Below are the outward shift of the neighbours and maximum shift of a host atom of 7 point defects in crystals that contain germanium. They were calculated with LAMMPS 22 Jul 2025, using Tersoff.

| crystal | crystal structure | defect | mean outward shift of neighbours (Å) | max. shift of a host atom (Å) |
|---|---|---|---|---|
| SiGe | wurtzite | Si-on-Ge antisite, cell of 36 atoms | −0.03 | 0.04 |
| Si13Ge | Cm | Ge-on-Si antisite (site 3 of 13), cell of 42 atoms | 0.04 | 0.04 |
| Si7Ge | Cm | Ge-on-Si antisite (site 7 of 7), cell of 32 atoms | 0.03 | 0.04 |
| SiGe7 | R3m | Ge vacancy (site 3 of 7), cell of 31 atoms | 0.08 | 0.11 |
| Si3Ge | P-4m2 | Si vacancy (next to 4 Si), cell of 63 atoms | 0.21 | 0.21 |
| SiGe3 | P3m1 | Ge vacancy (site 2 of 9), cell of 47 atoms | 0.11 | 0.25 |
| Si2Ge | P3m1 | Si vacancy (site 6 of 8), cell of 47 atoms | 0.18 | 0.84 |

As a tendency, the outward shift of the neighbours was larger for crystals with a larger maximum shift of a host atom. The Ge vacancy in SiGe3 was an exception when compared with the Si vacancy in Si3Ge. Its maximum shift of a host atom was larger, 0.25 Å against 0.21 Å, and yet its outward shift of the neighbours was smaller, 0.11 Å against 0.21 Å.